### The effective hole mass and band gap of crystals that contain zinc

The following table holds results for 10 crystals that contain zinc, namely their effective hole mass and band gap. These were computed with r2SCAN in VASP. Before these calculations, the structures had been relaxed with a different method, PBEsol. Unlike the other columns, the mean atomic mass needs no calculation, since it is fixed by the formula alone.

\begin{tabular}{lrrr}
\hline
crystal & hole mass (mₑ) & band gap (eV) & mean atomic mass (u) \\
\hline
InGaZnO4 (R3m) & 1.2 & 1.72 & 44.85 \\
ZnCO3 (R-3c) & 1.7 & 4.35 & 25.08 \\
HfZnGeSnO6 (R3) & 2.4 & 2.29 & 53.12 \\
Mg5ZnO6 (Cmmm) & 0.8 & 3.55 & 23.57 \\
Mg5ZnSe6 (Cmmm) & 0.5 & 1.17 & 55.06 \\
MgTi2ZnO6 (Cm) & 1.4 & 3.49 & 28.14 \\
ZnCuH4S2O10 (P-1) & 3.7 & 1.33 & 19.84 \\
LiZnPTeSe3 (P1) & 0.7 & 1.40 & 66.83 \\
ZnIn2Se4 (Ama2) & 0.3 & 1.23 & 87.27 \\
ZnAlGaO4 (R3m) & 1.3 & 2.49 & 32.30 \\
\hline
\end{tabular}

In this table, a higher mean atomic mass mostly goes along with a smaller effective hole mass. This does not hold for HfZnGeSnO6 and Mg5ZnO6. Although HfZnGeSnO6 has the higher mean atomic mass of the two (53.12 u against 23.57 u), its effective hole mass is larger, at 2.4 mₑ against 0.8 mₑ. Among the crystals, 3 contain selenium. Their mean effective hole mass is 0.5 mₑ, compared with 1.8 mₑ for the remaining ones. Looking at the effective hole mass column, ZnCuH4S2O10 comes out on top with 3.7 mₑ and ZnIn2Se4 at the bottom with 0.3 mₑ.